The table below gives the band gap, longitudinal speed of sound and Poisson's ratio for 7 crystals that contain strontium, all of them calculated with LDA in Quantum ESPRESSO.

```
crystal                band gap (eV)  longitudinal speed of sound (km/s)  Poisson's ratio
SrLa3 (Cu3Au type)               0.0                                 2.8           0.2481
SrMgGe (half-Heusler)            0.9                                 4.3           0.2787
SrTe (rock salt)                 1.4                                 3.7           0.2490
SrCaBrN (P2/m)                   1.8                                 5.0           0.2498
BaSrTi2O6 (Fm-3m)                1.8                                 7.9           0.2388
SrCl2 (fluorite)                 5.1                                 4.5           0.3316
SrF2 (fluorite)                  6.9                                 5.4           0.3069
```

I find the largest band gap for SrF2 (6.9 eV) and the smallest band gap for SrLa3 (0.0 eV). As a rule, though not without exception, a crystal with a higher longitudinal speed of sound also has a larger band gap here. This does not hold for BaSrTi2O6 and SrCl2. Although BaSrTi2O6 has the higher longitudinal speed of sound (7.9 km/s against 4.5 km/s), its band gap (1.8 eV) is smaller than that of SrCl2 (5.1 eV).